The work function, surface energy and mean nearest-neighbour distance tabulated here were calculated for 7 films that contain aluminium. The calculations used PBEsol and were run in VASP.

| crystal | crystal structure | film | work function (eV) | surface energy (J/m²) | mean nearest-neighbour distance (Å) |
|---|---|---|---|---|---|
| ZnAlPd4(100) | Pmn2_1 | 4.1 Å | 4.78 | 1.74 | 2.5158 |
| Al3NiPtRh(100) | Amm2 | 8.5 Å | 4.87 | 1.51 | 2.4989 |
| AlCu(10-10) | R-3m | 5.6 Å | 4.44 | 1.24 | 2.4827 |
| Al7Cu(110) | Pmmm | 9.1 Å | 4.11 | 0.97 | 2.7088 |
| Al3Cu2Ag(110) | P2/m | 7.1 Å | 4.44 | 0.85 | 2.4540 |
| LiAl(110) | Fd-3m | 9.0 Å | 4.13 | 0.83 | 2.7028 |
| MgAl(001) | P2/m | 7.6 Å | 3.73 | 0.67 | 2.8921 |

Crystals with a larger work function tend, on the whole, to have a higher surface energy as well. An exception is Al3NiPtRh(100) compared with ZnAlPd4(100): although the work function of Al3NiPtRh(100) is larger (4.87 eV against 4.78 eV), its surface energy is lower (1.51 J/m² against 1.74 J/m²). The work function ranges from 3.73 eV for MgAl(001) up to 4.87 eV for Al3NiPtRh(100).